The table below lists the band gaps of 7 crystals of two elements, as calculated with r2SCAN in Quantum ESPRESSO 7.5. The geometries were not relaxed with the method used here but beforehand with r2SCAN+D3(BJ). The mean atomic mass follows from the formula of each crystal and is not among the calculated results.

```
crystal	structure	band gap (eV)	mean atomic mass (u)
HgS	rock salt	0.00	116
HgO	P3_121	1.38	108
HgS	zinc blende	0.00	116
HgO	Pnma	1.34	108
ZrCl4	P2/c	4.01	47
HgS	P3_221	1.62	116
HgS	P3_121	0.00	116
```

Averaged over the 4 crystals that contain sulfur, the band gap is 0.41 eV. Over the remaining crystals it is 2.24 eV. There is a tendency for band gap and mean atomic mass to run in opposite directions: a larger band gap generally comes with a lower mean atomic mass. The tendency has exceptions. One is HgS (P3_221), which has a larger band gap than HgO (Pnma) (1.62 eV against 1.34 eV) but a mean atomic mass of 116 u, higher than the 108 u of HgO (Pnma).